Computed effective hole mass, mean nearest-neighbour distance, effective electron mass and band gap of selected crystals that contain arsenic

Listed are 13 crystals that contain arsenic with their effective hole mass, mean nearest-neighbour distance, effective electron mass and band gap, as calculated by PBEsol in the unnamed plane-wave code.

| crystal | structure | hole mass (mₑ) | mean nearest-neighbour distance (Å) | electron mass (mₑ) | band gap (eV) |
|---|---|---|---|---|---|
| AlGa2AsP2 | C222_1 | 0.215 | 2.3762 | 0.342 | 1.36 |
| BAs | zinc blende | 0.229 | 2.0646 | 0.291 | 1.08 |
| AlIn3AsP3 | Cm | 0.162 | 2.4484 | 0.073 | 0.89 |
| ZnCdSi2As4 | I-4 | 0.154 | 2.4049 | 0.067 | 0.83 |
| Al5In2SbAsP5 | Cm | 0.366 | 2.4151 | 0.338 | 0.80 |
| CaSiAs2 | I-42d | 0.249 | 2.4868 | 0.452 | 0.68 |
| Ga6As5P | Cm | 0.093 | 2.4186 | 0.038 | 0.62 |
| AlIn2As2P | Cm | 0.117 | 2.4584 | 0.050 | 0.62 |
| Al2SbAs | R3m | 0.219 | 2.5257 | 0.100 | 0.59 |
| Al5In2Sb6As | Cm | 0.134 | 2.6318 | 0.067 | 0.58 |
| AlGaIn4As4P2 | P1 | 0.072 | 2.4573 | 0.030 | 0.35 |
| GaIn5As2P4 | P1 | 0.079 | 2.4853 | 0.028 | 0.32 |
| SrAgAs | P4_2/mmc | 0.500 | 2.6436 | 0.160 | 0.30 |

Of the crystals listed, CaSiAs2 has the largest effective electron mass, at 0.452 mₑ, and GaIn5As2P4 the smallest, at 0.028 mₑ. Crystals with a larger effective hole mass tend to have a larger effective electron mass as well, though not without exceptions. One departure from this is found for SrAgAs compared with AlGa2AsP2. The effective hole mass is larger for SrAgAs (0.500 mₑ against 0.215 mₑ), but the effective electron mass is smaller (0.160 mₑ against 0.342 mₑ). A similar effective hole mass does not imply a similar effective electron mass: AlGa2AsP2 and Al2SbAs, with 0.215 mₑ and 0.219 mₑ, have an effective electron mass of 0.342 mₑ and 0.100 mₑ, respectively.

Measured band gaps are usually larger than those calculated with PBEsol.